Using PBEsol in VASP, the volume per atom, net spin moment per atom and degree of spin polarisation near the Fermi level were calculated for 7 crystals with the Heusler structure that contain copper, and the results are tabulated below.

```
crystal,volume per atom (Å³),net moment per atom (μB),degree of spin polarisation (%)
MnCuPd2,13.608,1.12,8.58
MnCu2Sb,14.843,0.95,39.19
MnAlCu2,12.487,0.86,1.03
ErYCu2,19.881,0.62,61.57
TmInCu2,17.386,0.37,81.12
CoCu2Sn,13.270,0.20,41.43
GaCoCu2,11.618,0.16,34.79
```

As a tendency, a higher degree of spin polarisation near the Fermi level goes with a larger volume per atom. For TmInCu2 and ErYCu2 the order is different: TmInCu2 has the higher degree of spin polarisation near the Fermi level (81.12 % versus 61.57 %), while its volume per atom (17.386 Å³) is smaller than that of ErYCu2 (19.881 Å³).